## Crystals that contain iridium: mean nearest-neighbour distance and density

For 13 crystals that contain iridium, mean nearest-neighbour distance and density were calculated with PET-OMat-S, using UPET. The results are collected below. The mean atomic masses were not computed but derived from the formulas.

```
crystal              mean nearest-neighbour distance (Å)  density (g/cm³)  mean atomic mass (u)
TiIrRu2O8 (Cmm2)                                    1.97              7.3                 47.52
Ti2NiIr (Heusler)                                   2.66             10.0                 86.66
AlNi2PtIr4 (R-3m)                                   2.53             16.8                138.54
Zr2Hf4TiIrSi8 (Pm)                                  2.56              8.5                 85.07
ZrHgIr4 (F-43m)                                     2.78             17.1                176.78
V2Cu3Ir3 (P-4m2)                                    2.62             13.6                108.65
Zr4CoIr7 (C2/m)                                     2.69             14.7                147.45
Pt7Ir (Cmmm)                                        2.77             20.9                194.72
TiTaNb2Ir8 (R3m)                                    2.67             16.6                162.70
CoNiIr (P3m1)                                       2.52             13.8                103.28
LuIr (CsCl type)                                    2.90             16.2                183.59
Ti4Co3IrSb4 (P-43m)                                 2.57              8.2                 87.29
Ti3Ir (Pm-3n)                                       2.58              8.9                 83.96
```

Crystals with higher densities mostly have higher mean atomic masses as well. AlNi2PtIr4 and LuIr go against this. AlNi2PtIr4 has the higher density (16.8 g/cm³ against 16.2 g/cm³), yet its mean atomic mass, 138.54 u, is lower than that of LuIr, 183.59 u.

Although the atoms of LuIr are heavier than those of AlNi2PtIr4, LuIr is less dense. The reason is its larger volume per atom, 18.9 Å³ compared with 13.7 Å³. Density is mean atomic mass divided by volume per atom, so the extra volume outweighs the extra mass. Crystals that contain titanium, 6 in number, average 9.9 g/cm³ in density, compared with 16.2 g/cm³ for the rest.